### Minimum direct gaps in a set of crystals of space group R3

Using VASP at the HSE06 level, I obtained the minimum direct gaps for 8 crystals of space group R3, as tabulated below. Before these calculations, I relaxed the crystal structures with a different method, r2SCAN. The column of mean atomic masses reflects only the composition given by each formula, not the calculations.

| crystal | minimum direct gap (eV) | mean atomic mass (u) |
|---|---|---|
| AlIn5N6 | 1.290 | 57 |
| SnSbPS6 | 1.292 | 52 |
| LiTa2AgSe6 | 1.402 | 95 |
| Hf2InCuO6 | 3.029 | 63 |
| ScGa5N6 | 3.428 | 40 |
| Cd2SiGeO6 | 3.904 | 42 |
| Sc2AlInO6 | 5.648 | 33 |
| ScAl2GaO6 | 6.503 | 26 |

ScAl2GaO6 shows the largest minimum direct gap in the table, 6.503 eV, while AlIn5N6 shows the smallest, 1.290 eV. Across the table, the mean atomic mass and the minimum direct gap broadly move in opposite directions. An exception: LiTa2AgSe6 has a higher mean atomic mass than AlIn5N6 (95 u against 57 u), yet its minimum direct gap of 1.402 eV is larger than the 1.290 eV of AlIn5N6. The 3 crystals that contain scandium have a mean minimum direct gap of 5.193 eV, against 2.183 eV for the rest.